### Table of density, mean nearest-neighbour distance and formation energy for crystals of space group C2/m

We calculate the density, mean nearest-neighbour distance and formation energy of 11 crystals of space group C2/m with PET-MAD-S 1.6 in UPET, and the table below gives the results. The formula alone gives the mean atomic mass, so this column is not a calculated result.

| crystal | mean atomic mass (u) | density (g/cm³) | mean nearest-neighbour distance (Å) | formation energy (eV/atom) |
|---|---|---|---|---|
| Na6ZnSn2 | 49.0 | 2.9 | 2.946 | -0.23 |
| MgCd2C3N6 | 30.8 | 4.1 | 1.498 | -0.32 |
| Na2AgBi3S6 | 81.1 | 5.8 | 2.826 | -0.72 |
| YSc2InN4 | 43.7 | 5.8 | 2.276 | -1.57 |
| Sc2AlIn3N6 | 45.4 | 6.6 | 2.175 | -0.88 |
| In2BiSbTe4 | 133.8 | 6.7 | 3.167 | -0.27 |
| HfMo3N4 | 65.3 | 10.3 | 2.175 | -0.81 |
| TaWSi2Ge2 | 94.4 | 10.7 | 2.684 | -0.13 |
| ZrTaN2 | 75.0 | 11.1 | 2.222 | -1.62 |
| Hf4Ta3C7 | 95.8 | 13.5 | 2.256 | -0.98 |
| CuPt | 129.3 | 15.7 | 2.587 | -0.13 |

Sorting the rows by density shows that the mean atomic mass mostly grows along with it, so a higher density tends to mean a higher mean atomic mass. The tendency does not hold for ZrTaN2 and In2BiSbTe4. Although ZrTaN2 has the higher density of the two, 11.1 g/cm³ against 6.7 g/cm³, its mean atomic mass of 75.0 u is lower than the 133.8 u of In2BiSbTe4. In2BiSbTe4 is less dense than ZrTaN2 despite its heavier atoms. The reason is the volume per atom, which is 33.167 Å³ for In2BiSbTe4 and 11.251 Å³ for ZrTaN2. Likewise, YSc2InN4 shows the higher density (5.8 g/cm³, compared with 2.9 g/cm³ for Na6ZnSn2), while its mean atomic mass is lower: 43.7 u against 49.0 u for Na6ZnSn2. Although the atoms of Na6ZnSn2 are heavier, it is the less dense of the two because they take up more room, with a volume per atom of 27.588 Å³ against 12.507 Å³ for YSc2InN4. Averaged over the 3 crystals that contain tantalum, the density is 11.8 g/cm³, against 7.2 g/cm³ for the remaining crystals. Na6ZnSn2 gives the lowest density we find in this table, 2.9 g/cm³, while CuPt gives the highest density, 15.7 g/cm³. We find nearly the same density for Sc2AlIn3N6 and In2BiSbTe4, 6.6 g/cm³ and 6.7 g/cm³, while their values of mean atomic mass, 45.4 u and 133.8 u, differ clearly.